A computational survey of densities of states near the Fermi level in crystals of three elements

This table collects HSE06 results for the densities of states near the Fermi level of 13 crystals of three elements. I performed the calculations with the unnamed code. The geometries come from an earlier relaxation with r2SCAN, not from the method used for the properties. The column of mean atomic masses reflects only the composition given by each formula, not the calculations.

\begin{tabular}{lrr}
\hline
crystal & DOS within 0.2 eV of the Fermi level (states/eV per atom) & mean atomic mass (u) \\
\hline
InAuSn2 (P4/mmm) & 0.37 & 137.30 \\
TaSiGe (F222) & 0.20 & 93.89 \\
Ru3WSi2 (P4/mmm) & 0.25 & 90.54 \\
BaPt4Si4 (I4/m) & 0.15 & 114.44 \\
Ti2TaBi (P4/mmm) & 0.62 & 121.42 \\
ZrNb3N4 (Pmm2) & 0.31 & 53.25 \\
Ti3MoN4 (Pmmm) & 0.41 & 36.95 \\
TaAl2Cu (P4/mmm) & 0.20 & 74.61 \\
InPd6Sn (Fm-3m) & 0.36 & 109.01 \\
SiGe3Sn2 (P3m1) & 0.02 & 80.57 \\
BaAg2Ge2 (I4/mmm) & 0.32 & 99.67 \\
TiMo2Si6 (C222) & 0.18 & 45.36 \\
Ti4BN3 (Pm-3m) & 0.28 & 30.54 \\
\hline
\end{tabular}

No consistent trend links the density of states near the Fermi level to the mean atomic mass among these crystals.